Table of effective electron mass, maximum zone-centre phonon frequency without LO shift and density for crystals that contain barium

I used GPAW with LDA to calculate the effective electron mass, maximum zone-centre phonon frequency without LO shift and density of 8 crystals that contain barium. The table collects the results.

```json
[
  {"crystal": "BaCa2Sb2", "structure": "P-3m1", "electron mass (mₑ)": 0.481, "max. phonon at Γ, no LO shift (cm⁻¹)": 189.74, "density (g/cm³)": 4.2},
  {"crystal": "CsBa2PI2", "structure": "P-6m2", "electron mass (mₑ)": 0.367, "max. phonon at Γ, no LO shift (cm⁻¹)": 228.25, "density (g/cm³)": 4.7},
  {"crystal": "Ba2SnS3", "structure": "P-3m1", "electron mass (mₑ)": 0.332, "max. phonon at Γ, no LO shift (cm⁻¹)": 241.96, "density (g/cm³)": 4.8},
  {"crystal": "Ba2PI", "structure": "R-3m", "electron mass (mₑ)": 0.397, "max. phonon at Γ, no LO shift (cm⁻¹)": 211.26, "density (g/cm³)": 4.8},
  {"crystal": "BaSnS2", "structure": "R-3m", "electron mass (mₑ)": 0.259, "max. phonon at Γ, no LO shift (cm⁻¹)": 235.93, "density (g/cm³)": 4.9},
  {"crystal": "BaLiBi", "structure": "P6_3/mmc", "electron mass (mₑ)": 0.303, "max. phonon at Γ, no LO shift (cm⁻¹)": 328.30, "density (g/cm³)": 6.3},
  {"crystal": "BaTiO3", "structure": "cubic perovskite", "electron mass (mₑ)": 0.539, "max. phonon at Γ, no LO shift (cm⁻¹)": 477.76, "density (g/cm³)": 6.3},
  {"crystal": "BaZrO3", "structure": "cubic perovskite", "electron mass (mₑ)": 0.461, "max. phonon at Γ, no LO shift (cm⁻¹)": 491.78, "density (g/cm³)": 6.5}
]
```

- The maximum zone-centre phonon frequency without LO shift of BaZrO3, 491.78 cm⁻¹, is the highest in the table, and that of BaCa2Sb2, 189.74 cm⁻¹, is the lowest.
- As a rule, the maximum zone-centre phonon frequency without LO shift and the density rise together in this table, though not in every case.
- One deviation concerns CsBa2PI2 and Ba2PI: with 228.25 cm⁻¹ against 211.26 cm⁻¹, CsBa2PI2 has the higher maximum zone-centre phonon frequency without LO shift, yet its density, 4.7 g/cm³, is lower than the 4.8 g/cm³ of Ba2PI.